Formation energy, effective hole mass, mean nearest-neighbour distance and band gap for crystals of space group Amm2

The table below gives calculated formation energy, effective hole mass, mean nearest-neighbour distance and band gap for 18 crystals of space group Amm2, obtained with PBE as implemented in the unnamed plane-wave code.

```
crystal      formation energy (eV/atom)  hole mass (mₑ)  mean nearest-neighbour distance (Å)  band gap (eV)
AlIn3As2P2                        -0.30           0.087                                 2.52            0.4
BaCa3Zn2N4                        -0.54           0.684                                 2.08            0.4
Sc6AlGa3N10                       -1.17           0.307                                 2.16            0.4
MgZnCd2S2O2                       -1.17           0.448                                 2.14            1.1
Sc6Al3GaN10                       -1.37           0.326                                 2.13            0.4
MgZnCd2O4                         -1.48           0.403                                 2.04            0.6
Mg2ZnGeO4                         -1.76           2.211                                 2.01            1.3
NbAlPb2O6                         -2.10           0.568                                 2.06            2.1
ScNbPb2O6                         -2.29           0.632                                 2.04            2.9
ScTaPb2O6                         -2.34           0.627                                 2.05            2.9
Sc3BiSe2O4                        -2.35           0.726                                 2.31            0.9
Zr2TiPb3O9                        -2.41           0.599                                 2.07            2.7
CsLuTi2O6                         -2.82           1.935                                 1.99            2.8
RbLuTi2O6                         -2.89           1.635                                 2.00            2.5
NaLuTi2O6                         -2.92           1.580                                 1.96            2.5
KLuTi2O6                          -2.93           1.574                                 2.00            2.5
SrSc4PbO8                         -3.02           1.735                                 2.16            2.4
CsLaZrHfO6                        -3.13           1.482                                 2.21            3.1
```

As a rule, though not without exception, a larger effective hole mass is accompanied by a lower formation energy in this set. One counter-example is Mg2ZnGeO4, whose effective hole mass of 2.211 mₑ is larger than the 1.482 mₑ of CsLaZrHfO6. Even so, its formation energy is higher, at -1.76 eV/atom compared with -3.13 eV/atom. For NaLuTi2O6 1.580 mₑ, KLuTi2O6 1.574 mₑ, RbLuTi2O6 1.635 mₑ, CsLuTi2O6 1.935 mₑ, the effective hole mass changes irregularly as the changing element moves down its group.